### Computed density of states near the Fermi level and Fermi velocity for crystals of space group Pmm2

For this table we took 8 crystals of space group Pmm2 and ran LDA calculations in VASP to get their density of states near the Fermi level and Fermi velocity. The structures we used had already been relaxed with PBEsol, a different method from the one used here. The mean atomic mass was simply worked out from each formula and was not part of the calculated results.

| crystal | DOS within 0.2 eV of the Fermi level (states/eV per atom) | mean atomic mass (u) | mean Fermi velocity (×10⁵ m/s) |
|---|---|---|---|
| MoGeSnC | 0.5 | 74.83 | 4.49 |
| MoSnPbC | 0.6 | 108.47 | 3.82 |
| TaMoSnC | 0.5 | 101.91 | 3.74 |
| ZrMoSnC | 0.9 | 79.47 | 3.04 |
| Fe2NiPd | 0.9 | 69.20 | 2.84 |
| Fe2NiPt | 1.0 | 91.37 | 2.67 |
| TiMoSnC | 1.1 | 68.63 | 2.29 |
| Fe2CoNi | 1.1 | 57.33 | 2.22 |

- The highest Fermi velocity in the table belonged to MoGeSnC (4.49 ×10⁵ m/s), and the lowest Fermi velocity belonged to Fe2CoNi (2.22 ×10⁵ m/s).
- On the whole, Fermi velocity and density of states near the Fermi level pulled in opposite directions here. Where the Fermi velocity was higher, the density of states near the Fermi level was mostly lower.
- Take MoSnPbC and TaMoSnC. MoSnPbC had a higher Fermi velocity (3.82 ×10⁵ m/s vs. 3.74 ×10⁵ m/s) but a higher density of states near the Fermi level (0.6 states/eV per atom vs. 0.5 states/eV per atom), which went against the trend.
- Averaged over the 5 crystals that contain molybdenum, the Fermi velocity came to 3.48 ×10⁵ m/s, and over the rest to 2.58 ×10⁵ m/s.